A table of surface energy, mean nearest-neighbour distance and minimum direct gap for films that contain indium

Using r2SCAN in VASP 6.6.1, we obtained the surface energy, mean nearest-neighbour distance and minimum direct gap of 14 films that contain indium. The table shows them.

```
crystal	crystal structure	film	surface energy (J/m²)	mean nearest-neighbour distance (Å)	minimum direct gap (eV)
Sc3In2N5(010)	Immm	6.8 Å	1.2	2.2407	1.6
NaInSe2(11-20)	R-3m	7.9 Å	0.3	2.6913	2.3
In3SbAs2(100)	I-4m2	6.6 Å	0.5	2.6798	0.9
InAs(110)	zinc blende	4.3 Å	0.5	2.5889	1.9
AlIn2Sb2As(010)	Imm2	6.6 Å	0.5	2.6707	0.9
InCuTe2(110)	I-42d	6.7 Å	0.3	2.5862	1.1
In2O3(100)	C2/m	11.6 Å	1.0	2.0893	1.2
ScInN2(010)	Pmmn	6.9 Å	1.1	2.2524	2.1
AlIn2AsP2(010)	Cm	8.2 Å	0.7	2.4249	1.8
GaIn3Te2Se2(100)	C2	12.2 Å	0.1	2.6725	0.9
GaIn2P3(010)	Imm2	18.2 Å	0.8	2.4299	1.4
AlIn2Sb3(010)	Imm2	13.6 Å	0.5	2.7353	1.2
ScInO3(11-20)	R3c	10.8 Å	1.6	2.0571	2.5
InAlN2(010)	Cm	5.0 Å	1.9	1.9026	1.1
```

The surface energy ranges from 0.1 J/m² for GaIn3Te2Se2(100) to 1.9 J/m² for InAlN2(010). The mean nearest-neighbour distance largely runs against the surface energy. Crystals with a higher surface energy mostly show a smaller mean nearest-neighbour distance. An exception is In3SbAs2(100). Its surface energy of 0.5 J/m² is higher than the 0.3 J/m² of InCuTe2(110). Its mean nearest-neighbour distance of 2.6798 Å is larger than the 2.5862 Å of InCuTe2(110).